The entries in the table are the volume per atom and density of 13 crystals of three elements, computed with PBE in VASP 6.6.1. The column with the mean atomic mass is taken from the formula of each crystal rather than computed.

```
crystal                     volume per atom (Å³)  density (g/cm³)  mean atomic mass (u)
HfSiO4 (P4/mbm)                              9.9             7.56                    45
Mg2ZnO3 (P-62m)                             10.1             4.45                    27
Be2SeO2 (P3m1)                              11.0             3.90                    26
ZnSi2N (P3m1)                               13.3             4.24                    34
Ti3Al5Ni2 (P4/mmm)                          14.6             4.51                    40
HfSiO4 (Fm-3m)                              15.0             4.98                    45
GeSn2N2 (I4/mmm)                            19.4             5.78                    68
LuCuS2 (P3m1)                               19.9             6.30                    76
MgCdSe2 (R-3m)                              22.4             5.47                    74
Al3Si2I (Amm2)                              23.7             3.09                    44
SnBrCl3 (cubic perovskite)                  29.2             3.47                    61
SmTa3Cl2 (P-6m2)                            29.9             7.08                   127
Mg3Cd2Te3 (R-3m)                            32.9             4.30                    85
```

On the whole, the volume per atom is larger where the mean atomic mass is higher. The trend does not hold for HfSiO4 (P4/mbm) and ZnSi2N. With 45 u, HfSiO4 (P4/mbm) has the higher mean atomic mass (against 34 u for ZnSi2N), but its volume per atom is smaller: 9.9 Å³ against 13.3 Å³. Taking the 4 crystals that contain oxygen as one group and the rest as another, the mean volume per atom comes to 11.5 Å³ and 22.8 Å³.